### Calculated maximum gap near the Fermi level and defect formation energy for point defects in crystals that contain cadmium

The table lists the maximum gap near the Fermi level and defect formation energy of 8 point defects in crystals that contain cadmium, calculated with PBEsol in GPAW 26.7.0.

```
crystal     crystal structure                                             defect  max. gap near the Fermi level (eV)  defect formation energy (eV)
Cd3TeSe2                 P3m1         Cd vacancy (site 6 of 6), cell of 35 atoms                               0.325                         3.142
CdCu2SnS4               I-42m                  Sn interstitial, cell of 33 atoms                               0.356                         2.198
CdPbSeS                   R3m                 S-on-Pb antisite, cell of 28 atoms                               0.557                         1.997
ZnCd3Se2S2                R3m  Zn-on-Cd antisite (site 1 of 3), cell of 32 atoms                               0.660                        −0.134
In2CdO4                spinel                  Na interstitial, cell of 29 atoms                               0.811                         0.325
Cd6SeS5                  P3m1                  Li interstitial, cell of 37 atoms                               0.876                        −0.109
ZnCdSeS                Pmc2_1                 S-on-Se antisite, cell of 32 atoms                               0.960                        −0.240
CdZnS2                   P3m1                   O interstitial, cell of 37 atoms                               1.363                        −0.221
```

As a rule, a larger maximum gap near the Fermi level goes with a lower defect formation energy in this table. One exception: the Na interstitial in In2CdO4 has a larger maximum gap near the Fermi level than the Zn-on-Cd antisite in ZnCd3Se2S2 (0.811 eV against 0.660 eV), while its defect formation energy is higher (0.325 eV against −0.134 eV). The 3 crystals that contain zinc have a mean maximum gap near the Fermi level of 0.994 eV, the others one of 0.585 eV. The O interstitial in CdZnS2 has the largest maximum gap near the Fermi level in the table (1.363 eV), and the Cd vacancy in Cd3TeSe2 has the smallest (0.325 eV).

Only neutral defects are considered, and atoms are exchanged with the pure elements in computing their energies.